In this exercise we work with 11 crystals of space group C2/m that contain germanium, whose mean nearest-neighbour distance and density were computed at the r2SCAN level in the unnamed plane-wave code. Only the mean atomic mass was obtained without calculation, simply from the formula.

```
crystal	mean nearest-neighbour distance (Å)	mean atomic mass (u)	density (g/cm³)
SiGe2SnO8	1.84	35.00	6.1
Mg2Zn2SiGeS8	2.37	38.33	3.3
Zn2Cd2SiGeS8	2.38	50.91	4.3
Ni5Si3Ge2	2.34	52.30	6.9
GeSnSeS3	2.48	61.08	4.5
Hf3GeO8	1.98	61.34	8.7
SiGe3	2.40	61.49	4.6
Pd5Si3Ge2	2.43	76.16	8.0
VW2Ge6	2.65	94.93	10.6
Pt5Si3Ge2	2.43	120.49	12.2
WGeSn	2.74	125.06	12.0
```

As a rule, though not without exceptions, a higher mean atomic mass goes together with a larger mean nearest-neighbour distance in this table. Hf3GeO8 runs against this trend. Its mean atomic mass is higher than that of Zn2Cd2SiGeS8 (61.34 u against 50.91 u), yet its mean nearest-neighbour distance is smaller (1.98 Å against 2.38 Å). Of all entries, WGeSn shows the largest mean nearest-neighbour distance (2.74 Å), while SiGe2SnO8 shows the smallest (1.84 Å).